The table lists 9 crystals of space group P6/mmm that contain boron. For each, the formation energy and mean nearest-neighbour distance come from r2SCAN calculations run in VASP 6.6.1.

\begin{tabular}{lrr}
\hline
crystal & formation energy (eV/atom) & mean nearest-neighbour distance (Å) \\
\hline
ZrTi3B8 & -1.068 & 1.9662 \\
LaNi3B2 & -0.322 & 2.2731 \\
HfB2 & -1.084 & 2.0424 \\
LaYRu6B4 & -0.470 & 2.3306 \\
YSc3B8 & -0.813 & 2.0587 \\
Y3ScB8 & -0.688 & 2.1292 \\
ZrB2 & -1.067 & 2.0689 \\
NbMoB4 & -0.508 & 1.9929 \\
TiB2 & -1.105 & 1.9579 \\
\hline
\end{tabular}

Of the crystals in the table, LaNi3B2 has the highest formation energy, -0.322 eV/atom, and TiB2 the lowest formation energy, -1.105 eV/atom. There is a tendency for the mean nearest-neighbour distance to be larger in crystals whose formation energy is higher. An exception is NbMoB4: its formation energy is higher than that of ZrB2 (-0.508 eV/atom against -1.067 eV/atom), yet its mean nearest-neighbour distance is smaller (1.9929 Å against 2.0689 Å). Down one group, with the rest of the formula fixed, the formation energy has no consistent direction: TiB2 -1.105 eV/atom, ZrB2 -1.067 eV/atom, HfB2 -1.084 eV/atom.